Table of density of states near the Fermi level and Fermi velocity, crystals of space group P3m1

Calculated values (WC, GPAW) of the density of states near the Fermi level and Fermi velocity are tabulated for 11 crystals of space group P3m1. Geometries: relaxed earlier with PBEsol. The mean atomic mass is not a calculated result. It follows from the formula.

| crystal | DOS within 0.2 eV of the Fermi level (states/eV per atom) | mean Fermi velocity (×10⁵ m/s) | mean atomic mass (u) |
|---|---|---|---|
| Hg2AsI | 0.297 | 6.669 | 151 |
| Hg2BiI | 0.419 | 6.294 | 184 |
| TiWN | 0.404 | 5.417 | 82 |
| TiMoN | 0.404 | 4.897 | 53 |
| TiSnTe | 0.621 | 4.312 | 98 |
| TiSnSe | 0.598 | 4.098 | 82 |
| TiSnO | 0.471 | 4.015 | 61 |
| TiSnS | 0.557 | 3.936 | 66 |
| TaNbN2 | 0.251 | 3.314 | 75 |
| VMnAsP | 0.713 | 2.266 | 53 |
| AlCoNi | 1.067 | 2.121 | 48 |

As a rule, the mean atomic mass rises with the Fermi velocity in this table. Against the tendency, the mean atomic mass of TiMoN is lower than that of TaNbN2 (53 u against 75 u), although TiMoN has the higher Fermi velocity (4.897 ×10⁵ m/s against 3.314 ×10⁵ m/s).

TiSnO 4.015 ×10⁵ m/s, TiSnS 3.936 ×10⁵ m/s, TiSnSe 4.098 ×10⁵ m/s, TiSnTe 4.312 ×10⁵ m/s: one element moves down its group, and the Fermi velocity goes up at some steps and down at others. Hg2AsI has the highest Fermi velocity (6.669 ×10⁵ m/s) and AlCoNi the lowest Fermi velocity (2.121 ×10⁵ m/s).